For 13 crystals of space group I4_1/a that contain oxygen, the band gap, mean nearest-neighbour distance, lattice parameter c and formation energy were calculated with PBEsol in GPAW 26.7.0. The results are given below.

| crystal | band gap (eV) | mean nearest-neighbour distance (Å) | c (Å) | formation energy (eV/atom) |
|---|---|---|---|---|
| ZnAg2O4 | 0.9 | 2.003 | 10.29 | −0.404 |
| ZnAu2O4 | 1.2 | 2.034 | 10.46 | −0.421 |
| Au2PbO4 | 0.3 | 2.112 | 10.30 | −0.462 |
| ZnCu2O4 | 0.6 | 1.877 | 9.50 | −0.698 |
| BaAu2O4 | 1.4 | 2.128 | 10.34 | −1.048 |
| CaAu2O4 | 1.6 | 2.085 | 10.12 | −1.075 |
| CaSeO4 | 3.5 | 1.793 | 11.60 | −1.704 |
| BaTeO4 | 2.7 | 1.978 | 12.48 | −1.804 |
| BiVO4 | 2.0 | 1.842 | 11.57 | −1.969 |
| ZrSnO4 | 3.3 | 2.009 | 10.55 | −2.589 |
| CaMoO4 | 3.4 | 1.879 | 11.31 | −2.592 |
| HfNbO4 | 0.0 | 2.003 | 10.20 | −2.959 |
| HfTiO4 | 3.2 | 1.896 | 10.36 | −3.318 |

There is a positive tendency: where the band gap is larger, the lattice parameter c is usually larger. CaAu2O4 is an exception to this: its band gap is larger than that of Au2PbO4 (1.6 eV against 0.3 eV), yet its lattice parameter c is smaller (10.12 Å against 10.30 Å). The largest and smallest values of band gap are found for CaSeO4 (3.5 eV) and HfNbO4 (0.0 eV) respectively.